# Mean nearest-neighbour distance, maximum atomic spin moment and work function of films with (110) faces

The table lists the mean nearest-neighbour distance, maximum atomic spin moment and work function of 18 films with (110) faces. All values were calculated with PBEsol in the unnamed code.

```
crystal             crystal structure                     film  mean nearest-neighbour distance (Å)  max. spin moment of an atom (μB)  work function (eV)
GdS(110)                    rock salt                    3.9 Å                                2.642                               6.9                2.89
TiAu(110)                        Pmma                    7.3 Å                                2.680                               0.7                4.14
MnAlCoSn(110)                       –   8 Å, Sn at the surface                                2.465                               2.4                4.35
MnRhSb(110)              half-Heusler                    4.2 Å                                2.470                               3.8                4.45
FeCoB(110)                       Fmmm                    3.5 Å                                1.958                               2.3                4.51
Al5Fe3(110)                    P4/mmm                   10.4 Å                                2.441                               1.8                4.61
InNi6Pd(110)                        –   8 Å, In at the surface                                2.444                               0.6                4.72
Cr3Te4(110)                      C2/m                   11.2 Å                                2.651                               3.2                4.72
VAlCo2(110)                   Heusler                    6.0 Å                                2.385                               0.2                4.76
FeNi2(110)                     I4/mmm                    8.7 Å                                2.430                               3.0                4.80
Mn5Al3Co10Si2(110)                  –  10 Å, Si at the surface                                2.382                               3.3                4.81
MnFeNiPt(110)                    P4mm                    5.7 Å                                2.472                               3.9                4.81
MnCoRhSi(110)                       –   8 Å, Rh at the surface                                2.394                               3.5                4.81
MnAlCo2(110)                  Heusler                    9.9 Å                                2.400                               3.0                4.81
MnCoNiPd(110)                    Pmm2                    8.5 Å                                2.440                               3.6                4.86
MnFe2Co(110)                     P4mm                    5.9 Å                                2.367                               2.9                4.89
MnCo3(110)                     P4/mmm                    7.9 Å                                2.368                               3.4                4.93
VO2(110)                     P4_2/mnm                    6.4 Å                                1.800                               0.8                5.25
```

- For these crystals, the maximum atomic spin moment does not follow the mean nearest-neighbour distance in any clear way.
- GdS(110) has the largest maximum atomic spin moment in the table, at 6.9 μB. VAlCo2(110) has the smallest maximum atomic spin moment, at 0.2 μB.
- For mean nearest-neighbour distance, VAlCo2(110) and MnFe2Co(110) are almost equal (2.385 Å and 2.367 Å). For maximum atomic spin moment, they are clearly apart (0.2 μB and 2.9 μB).